In what follows, 9 point defects in crystals that contain tungsten are compared by their maximum gap near the Fermi level and defect formation energy, all calculated with PBE+D3(BJ) in VASP 6.6.1.

\begin{tabular}{lrrrr}
\hline
crystal & crystal structure & defect & max. gap near the Fermi level (eV) & defect formation energy (eV) \\
\hline
W3MoSeS7 & P3m1 & S vacancy (site 7 of 7), cell of 47 atoms & 0.24 & 3.356 \\
WMoSe4 & P-6m2 & Se vacancy (next to 3 Mo), −1.6\% biaxial strain in the (0001) plane, cell of 23 atoms & 0.32 & 2.937 \\
WMoS4 & P-6m2 & Cu interstitial, +3\% biaxial strain in the (0001) plane, cell of 25 atoms & 0.35 & 1.392 \\
WMoTeSe3 & P3m1 & Te-on-Mo antisite, cell of 24 atoms & 0.41 & 4.904 \\
W3MoSe6S2 & P3m1 & S-on-Se antisite (site 3 of 6), cell of 36 atoms & 0.56 & -0.606 \\
WMo3Se3S5 & Cm & Se-on-S antisite (site 4 of 5), cell of 24 atoms & 0.72 & 0.561 \\
W4SeS7 & P3m1 & S-on-Se antisite, cell of 48 atoms & 0.82 & -0.677 \\
WSe2 & P6\_3/mmc & F interstitial, cell of 25 atoms & 0.87 & 0.065 \\
W2SeS3 & Pmm2 & S-on-Se antisite, cell of 24 atoms & 0.89 & -0.617 \\
\hline
\end{tabular}

In general, a larger maximum gap near the Fermi level goes with a lower defect formation energy, though not in every case. One exception is the Te-on-Mo antisite in WMoTeSe3: its maximum gap near the Fermi level is larger than that of the Se vacancy in WMoSe4 (0.41 eV against 0.32 eV), yet its defect formation energy, 4.904 eV, is higher than that of the Se vacancy in WMoSe4, 2.937 eV. Between the S vacancy in W3MoSeS7 and the S-on-Se antisite in W2SeS3 lies the full spread in maximum gap near the Fermi level, from 0.24 eV to 0.89 eV.

The defects are neutral, and their energies are for atoms exchanged with the pure elements.